I calculated mean nearest-neighbour distance, phonon-limited resistivity at 300 K, minimum optical phonon frequency and electron–phonon coupling constant for 7 crystals of space group Cmcm with PBEsol, using the unnamed plane-wave code. The results are collected in the table below.

<table>
<tr><th>crystal</th><th>mean nearest-neighbour distance (Å)</th><th>resistivity from phonons at 300 K (μΩ cm)</th><th>min. optical phonon at Γ (cm⁻¹)</th><th>electron–phonon coupling λ</th></tr>
<tr><td>ZrV2C</td><td>2.261</td><td>34</td><td>155</td><td>0.33</td></tr>
<tr><td>V3Mo</td><td>2.545</td><td>21</td><td>182</td><td>0.77</td></tr>
<tr><td>TiSi2</td><td>2.486</td><td>16</td><td>197</td><td>0.19</td></tr>
<tr><td>Nb3Mo</td><td>2.775</td><td>13</td><td>152</td><td>0.83</td></tr>
<tr><td>MoB</td><td>2.073</td><td>12</td><td>207</td><td>0.56</td></tr>
<tr><td>NiB</td><td>1.935</td><td>10</td><td>208</td><td>0.22</td></tr>
<tr><td>NbB</td><td>2.136</td><td>9</td><td>227</td><td>0.23</td></tr>
</table>

- The largest value of minimum optical phonon frequency in this set, 227 cm⁻¹, is that of NbB. The smallest, 152 cm⁻¹, is that of Nb3Mo.
- On the whole, a higher minimum optical phonon frequency goes with a smaller mean nearest-neighbour distance in this table.
- This does not hold for V3Mo and ZrV2C. Although V3Mo has the higher minimum optical phonon frequency (182 cm⁻¹ against 155 cm⁻¹), its mean nearest-neighbour distance of 2.545 Å is larger than that of ZrV2C, 2.261 Å.